Computed surface energy and band gap in a set of films that contain phosphorus

Calculations with PBE in the unnamed plane-wave code gave the surface energy and band gap of 7 films that contain phosphorus, which are collected in the table.

```json
[
  {"crystal": "Al6SbAs3P2(010)", "crystal structure": "Cm", "film": "6.1 Å", "surface energy (J/m²)": 0.7, "band gap (eV)": 0.8},
  {"crystal": "AlTlAsP(010)", "crystal structure": "Pm", "film": "10.4 Å", "surface energy (J/m²)": 0.4, "band gap (eV)": 0.9},
  {"crystal": "Ga2InAs2P(11-20)", "crystal structure": "P3m1", "film": "8.2 Å", "surface energy (J/m²)": 0.5, "band gap (eV)": 1.1},
  {"crystal": "GaBP2(11-20)", "crystal structure": "P3m1", "film": "3.5 Å", "surface energy (J/m²)": 0.4, "band gap (eV)": 1.3},
  {"crystal": "In5As2P3(010)", "crystal structure": "Cm", "film": "4.3 Å", "surface energy (J/m²)": 0.4, "band gap (eV)": 1.7},
  {"crystal": "AlGaIn2P4(11-20)", "crystal structure": "P3m1", "film": "8.1 Å", "surface energy (J/m²)": 0.5, "band gap (eV)": 1.8},
  {"crystal": "AlBPN(11-20)", "crystal structure": "P3m1", "film": "6.3 Å", "surface energy (J/m²)": 1.2, "band gap (eV)": 1.9}
]
```

In this table the band gap and the surface energy show no clear relation. The mean band gap is 1.1 eV among the 4 crystals that contain arsenic and 1.7 eV among the remainder. The largest band gap in the table is that of AlBPN(11-20), at 1.9 eV, and the smallest is that of Al6SbAs3P2(010), at 0.8 eV.